**Computed formation energy, density and band gap for a set of crystals of space group C2/m that contain oxygen**

For 15 crystals of space group C2/m that contain oxygen, the formation energy, density and band gap were calculated with LDA, using Quantum ESPRESSO. The results are given in the table below.

```
crystal,formation energy (eV/atom),density (g/cm³),band gap (eV)
Co2PdPtO4,-1.17,10.24,0.0
GaCo2CuO4,-1.20,6.77,0.0
V2Mn2O7,-2.27,4.23,0.0
CoHgPd2O4,-0.69,9.06,0.0
TiRu3O8,-1.86,6.54,0.0
Mn2P2O7,-2.19,3.90,1.2
AlGa2Cu3O6,-1.85,6.12,1.5
MgZn2O3,-2.09,6.07,1.6
Al2GaCu3O6,-2.11,5.72,1.8
V2Cd2O7,-2.20,4.92,2.3
TiO2,-3.43,3.83,2.8
Sr3Ca2O5,-3.19,4.69,3.2
AlGaO3,-2.80,4.99,3.4
LiNbO3,-2.85,4.31,3.5
Al2O3,-3.38,3.67,4.8
```

- In most cases, a higher density goes together with a higher formation energy.
- Comparing Sr3Ca2O5 with Mn2P2O7 shows an exception. The density of Sr3Ca2O5 is higher (4.69 g/cm³ against 3.90 g/cm³), while its formation energy is lower (−3.19 eV/atom against −2.19 eV/atom).
- The density of Mn2P2O7 (3.90 g/cm³) is close to that of TiO2 (3.83 g/cm³), but the formation energy is clearly different, at −2.19 eV/atom against −3.43 eV/atom.

Not all of these crystals are known to be makeable. Some exist only on paper, and calculations of this kind do not settle the question.